# On the shear modulus and formation energy of crystals of space group R-3m

Here we turn to 17 crystals of space group R-3m. Their shear modulus and formation energy, as listed in the table, come from calculations with MACE-MPA-0 performed in MACE.

```
crystal     shear modulus (GPa)  formation energy (eV/atom)
Ga4C3                      61.9                        0.53
Mn2CdFe4Sn                 39.5                        0.26
Ni3Pd2                     77.6                        0.07
FePd                       64.1                        0.01
NbW4                      132.5                       -0.05
ScMnIn2Ni4                 38.4                       -0.26
Mg6Sb3As                   17.5                       -0.32
Cd7Se5S2                   27.2                       -0.49
Al2PN                      35.4                       -0.51
NbSn3S8                    21.9                       -0.51
Ti2FePt3                   90.3                       -0.52
HfSn3Se8                   16.3                       -0.58
Hf5As4C                    73.6                       -0.89
Mg6CdS7                    42.3                       -1.29
Hf2V3N5                   119.3                       -1.34
Sc2AsS                     61.3                       -1.64
ScAl3Cu2O8                 69.3                       -2.46
```

No crystal in the table exceeds NbW4 in shear modulus (132.5 GPa), and none falls below HfSn3Se8 (16.3 GPa). Across these crystals, shear modulus and formation energy appear to vary independently of one another. Similar as they are in formation energy (-0.51 eV/atom for NbSn3S8, -0.52 eV/atom for Ti2FePt3), these two crystals are far apart in shear modulus (21.9 GPa and 90.3 GPa). Averaged over the 3 crystals that contain tin, the shear modulus is 25.9 GPa, whereas the others average 65.0 GPa.

Whether every crystal listed here can actually be made is not something such calculations reveal, and some are known only on paper.